Calculated density and bulk modulus of crystals of two elements

For 14 crystals of two elements, the density and bulk modulus given below were calculated with PBE in CP2K.

\begin{tabular}{lrrr}
\hline
crystal & structure & density (g/cm³) & bulk modulus (GPa) \\
\hline
Si7Ge & P-43m & 2.689 & 84.01 \\
SrH2 & fluorite & 2.930 & 35.56 \\
Si3Ge & P-4m2 & 3.072 & 81.43 \\
TiAl3 & Pmm2 & 3.292 & 97.30 \\
WS3 & P6/mmm & 4.169 & 74.87 \\
SiSn & R-3m & 4.340 & 53.82 \\
SiSn & P-3m1 & 4.372 & 48.00 \\
TiO2 & fluorite & 4.688 & 251.82 \\
CrSi2 & P6\_222 & 5.053 & 194.79 \\
RuSb2 & Pnnm & 8.546 & 112.34 \\
TiMo3 & Pm-3n & 8.635 & 214.79 \\
TaSi2 & I4/mmm & 8.937 & 180.26 \\
HfC & P6\_3/mmc & 10.865 & 188.04 \\
WC & rock salt & 15.621 & 370.68 \\
\hline
\end{tabular}

At the top of the bulk modulus scale stands WC with 370.68 GPa, at the bottom SrH2 with 35.56 GPa. Crystals with a higher bulk modulus tend to have a higher density as well. Compared with SiSn (P-3m1), Si7Ge has a higher bulk modulus (84.01 GPa against 48.00 GPa) but a lower density (2.689 g/cm³ against 4.372 g/cm³), contrary to the trend.